Here we compare 9 crystals of space group R-3m that contain fluorine. For each, the table gives the band gap, lattice parameter c and elastic constant C13. These were calculated with PBE, using GPAW.

\begin{tabular}{lrrr}
\hline
crystal & band gap (eV) & c (Å) & C13 (GPa) \\
\hline
NaYF4 & 6.789 & 19.148 & 23.2 \\
BaSrF4 & 6.508 & 20.998 & 42.4 \\
CsNaF2 & 5.478 & 19.240 & 17.3 \\
CsRbF2 & 5.387 & 20.602 & 16.6 \\
BaPbF4 & 4.673 & 21.106 & 45.7 \\
CaPbF4 & 4.596 & 19.935 & 56.8 \\
SrPbF4 & 4.580 & 20.509 & 50.5 \\
NaInF4 & 3.995 & 18.418 & 32.5 \\
Cs2HF & 3.199 & 21.771 & 9.8 \\
\hline
\end{tabular}

The range of the elastic constant C13 runs from 9.8 GPa for Cs2HF to 56.8 GPa for CaPbF4. For these crystals, the lattice parameter c and the elastic constant C13 appear unrelated. In CaPbF4 56.8 GPa, SrPbF4 50.5 GPa, BaPbF4 45.7 GPa, one element moves down its group. At each step the elastic constant C13 decreases. The 3 crystals that contain lead have a mean elastic constant C13 of 51.0 GPa. The others have a mean of 23.6 GPa. Band gaps calculated with PBE are usually smaller than measured ones.